The table lists the net spin moment per atom, formation energy and mean nearest-neighbour distance of 11 crystals that contain chromium, all calculated with PBE in Quantum ESPRESSO.

```json
[
  {"crystal": "CrMoCN", "structure": "R3m", "net moment per atom (μB)": 0.3, "formation energy (eV/atom)": -0.118, "mean nearest-neighbour distance (Å)": 2.0451},
  {"crystal": "CrW2N3", "structure": "P-6m2", "net moment per atom (μB)": 0.3, "formation energy (eV/atom)": -0.235, "mean nearest-neighbour distance (Å)": 2.1441},
  {"crystal": "ZnCr2Se4", "structure": "spinel", "net moment per atom (μB)": 0.9, "formation energy (eV/atom)": -0.592, "mean nearest-neighbour distance (Å)": 2.5011},
  {"crystal": "TiCrCN", "structure": "Cm", "net moment per atom (μB)": 0.0, "formation energy (eV/atom)": -0.766, "mean nearest-neighbour distance (Å)": 2.0784},
  {"crystal": "TiCrSe3", "structure": "R3c", "net moment per atom (μB)": 0.5, "formation energy (eV/atom)": -0.784, "mean nearest-neighbour distance (Å)": 2.5287},
  {"crystal": "CrBiO3", "structure": "P4mm", "net moment per atom (μB)": 0.6, "formation energy (eV/atom)": -1.483, "mean nearest-neighbour distance (Å)": 2.0235},
  {"crystal": "CrGa2O4", "structure": "spinel", "net moment per atom (μB)": 0.0, "formation energy (eV/atom)": -1.574, "mean nearest-neighbour distance (Å)": 2.0335},
  {"crystal": "Mn3CrO8", "structure": "C2/m", "net moment per atom (μB)": 0.1, "formation energy (eV/atom)": -1.740, "mean nearest-neighbour distance (Å)": 1.8892},
  {"crystal": "Cr3MoO8", "structure": "Cmmm", "net moment per atom (μB)": 0.7, "formation energy (eV/atom)": -1.946, "mean nearest-neighbour distance (Å)": 1.9295},
  {"crystal": "VCrO3", "structure": "R3", "net moment per atom (μB)": 0.5, "formation energy (eV/atom)": -2.084, "mean nearest-neighbour distance (Å)": 1.9629},
  {"crystal": "LiCr2InF8", "structure": "I422", "net moment per atom (μB)": 0.7, "formation energy (eV/atom)": -2.463, "mean nearest-neighbour distance (Å)": 2.0319}
]
```

At 2.5287 Å, the mean nearest-neighbour distance of TiCrSe3 is the largest in the set. That of Mn3CrO8, 1.8892 Å, is the smallest. The formation energy and the mean nearest-neighbour distance tend to rise together: crystals with a higher formation energy mostly show a larger mean nearest-neighbour distance. The tendency does not hold for CrMoCN and TiCrSe3. Of the two, CrMoCN has the higher formation energy (-0.118 eV/atom against -0.784 eV/atom), while its mean nearest-neighbour distance is smaller: 2.0451 Å against 2.5287 Å. Also at odds with the tendency are Mn3CrO8 and LiCr2InF8. With -1.740 eV/atom against -2.463 eV/atom, Mn3CrO8 has the higher formation energy, while its mean nearest-neighbour distance is smaller (1.8892 Å compared with 2.0319 Å for LiCr2InF8).